# Point defects in crystals that contain oxygen and their maximum gap near the Fermi level, distance to the site's neighbours and change in volume per atom

The maximum gap near the Fermi level, distance to the site's neighbours and change in volume per atom of 10 point defects in crystals that contain oxygen follow. They were calculated with VASP, using PBEsol.

```
crystal    crystal structure                                                                defect  max. gap near the Fermi level (eV)  mean distance to neighbours (Å)  change in volume (%)
Nb2O5                   C2/m                                             V-doped, cell of 28 atoms                                1.67                             1.92                -1.830
SrTiO3      cubic perovskite                                             V-doped, cell of 40 atoms                                1.41                             1.91                -0.736
HfO2                P4_2/nmc                      6.25% F, +0.5% biaxial strain in the (001) plane                                4.39                             2.14                -0.385
Rh2O3                   R-3c                                                               4.17% N                                0.45                             1.98                -0.151
CaHgSO                P6_3mc  In-doped, +1.6% biaxial strain in the (0001) plane, cell of 32 atoms                                0.30                             2.21                 0.133
WO3                     Cmcm                                                              12.5% Nb                                1.30                             1.97                 0.821
Si2GeSnO8                 Pm                                            Sb-doped, cell of 48 atoms                                1.74                             2.04                 0.943
MgZnO2                  P3m1                                                               5.56% F                                1.06                             2.17                 1.777
Sr2TiO4               I4/mmm                                                              2.78% Se                                1.62                             2.52                 2.313
NaScSe2O6               Pnma                                             Y-doped, cell of 40 atoms                                3.81                             2.23                 2.723
```

The largest maximum gap near the Fermi level belongs to HfO2 with 6.25% F, at 4.39 eV. The smallest maximum gap near the Fermi level belongs to In-doped CaHgSO, at 0.30 eV. There is no clear link between the maximum gap near the Fermi level and the distance to the site's neighbours in these data.